## Calculated formation energy, mean nearest-neighbour distance and density for crystals of three elements

For 6 crystals of three elements, the table reports the formation energy, mean nearest-neighbour distance and density. These are calculated values: MACE was used with MACE-MPA-0 throughout.

```
crystal	structure	formation energy (eV/atom)	mean nearest-neighbour distance (Å)	density (g/cm³)
ScCN	C2/m	-0.544	1.627	3.5
AlIn2As3	Cc	-0.316	2.545	4.9
Hg2PCl	R3m	-0.168	2.583	6.6
ZnSn3S4	R-3m	-0.389	2.806	5.0
Sc6FeTe2	P-62m	-0.640	2.829	4.9
AuSbTe2	R-3m	-0.086	3.004	8.5
```

- There is a tendency, with some exceptions, for the density to be higher in crystals where the formation energy is higher.
- ScCN and Sc6FeTe2 go against this tendency. The formation energy of ScCN (−0.544 eV/atom) is higher than that of Sc6FeTe2 (−0.640 eV/atom), yet its density (3.5 g/cm³) is lower than the density of Sc6FeTe2 (4.9 g/cm³).
- The highest formation energy in the table belongs to AuSbTe2, at −0.086 eV/atom. The lowest belongs to Sc6FeTe2, at −0.640 eV/atom.